**Results for sheets that contain chromium: maximum atomic spin moment and band gap**

This table holds calculated maximum atomic spin moment and band gap for 15 sheets that contain chromium. The calculations used HSE06 and were run in VASP 6.6.1. The crystal structures used here had been relaxed beforehand with PBEsol.

```
crystal,max. spin moment of an atom (μB),band gap (eV)
CrOF,2.901,4.1
CrGaBr6,3.055,3.4
VCrBr3Cl3,3.039,2.7
VCrBr5Cl,3.071,2.6
Cr2SBr2O,3.052,2.4
CrSBr,3.038,2.0
CrGaS2Cl2,2.978,1.6
Cr2GeSnTe6,3.384,0.9
CrWPb2Te6,3.187,0.0
CrSe2,2.950,0.0
NbCrSe4,3.031,0.0
CrS2,2.795,0.0
CrSbS4,3.016,0.0
CrBiS4,2.924,0.0
CrTe2,3.151,0.0
```

In this set, Cr2GeSnTe6 has the largest maximum atomic spin moment and CrS2 the smallest maximum atomic spin moment, with values of 3.384 μB and 2.795 μB. In this table, the band gap and the maximum atomic spin moment show no clear relation. The 3 crystals that contain tellurium have a mean maximum atomic spin moment of 3.241 μB, the others a mean of 2.987 μB.